## The maximum shift of a host atom, outward shift of the neighbours and maximum gap near the Fermi level of point defects in crystals that contain selenium

For 9 point defects in crystals that contain selenium, the following table gives the maximum shift of a host atom, outward shift of the neighbours and maximum gap near the Fermi level as calculated with GFN1-xTB in tblite 0.8.0.

| crystal | crystal structure | defect | max. shift of a host atom (Å) | mean outward shift of neighbours (Å) | max. gap near the Fermi level (eV) |
|---|---|---|---|---|---|
| W4Se7S | P3m1 | S-on-W antisite (site 2 of 4), cell of 36 atoms | 0.229 | 0.038 | 0.355 |
| MoSeS | P-6m2 | Se-on-S antisite, +2% biaxial strain in the (0001) plane, cell of 24 atoms | 0.024 | 0.018 | 0.945 |
| W2SeS3 | – | Se-on-S antisite (site 3 of 3), sheet, cell of 36 atoms | 0.035 | 0.000 | 2.151 |
| WMoSeS3 | P3m1 | W-on-Mo antisite, cell of 24 atoms | 0.037 | -0.032 | 1.422 |
| WMoSe4 | P-6m2 | W-on-Mo antisite, cell of 24 atoms | 0.037 | -0.037 | 1.156 |
| W4SeS7 | P3m1 | S vacancy (site 5 of 7), cell of 47 atoms | 0.073 | -0.059 | 0.292 |
| W2Se3S | P-3m1 | Se vacancy (site 3 of 3), cell of 35 atoms | 0.166 | -0.128 | 0.359 |
| WSeS | P3m1 | Se vacancy (site 4 of 4), cell of 35 atoms | 0.159 | -0.129 | 0.537 |
| W3MoSe7S | P3m1 | Se vacancy (site 4 of 7), cell of 35 atoms | 0.188 | -0.151 | 0.587 |

The maximum gap near the Fermi level ranges from 0.292 eV for the S vacancy in W4SeS7 up to 2.151 eV for the Se-on-S antisite in W2SeS3. The maximum gap near the Fermi level and the maximum shift of a host atom mostly pull in opposite directions here: a larger maximum gap near the Fermi level usually comes with a smaller maximum shift of a host atom. Not all crystals follow this pattern. The maximum gap near the Fermi level is larger for the Se vacancy in W3MoSe7S (0.587 eV) than for the S vacancy in W4SeS7 (0.292 eV), whereas the maximum shift of a host atom of the Se vacancy in W3MoSe7S (0.188 Å) is larger than that of the S vacancy in W4SeS7 (0.073 Å).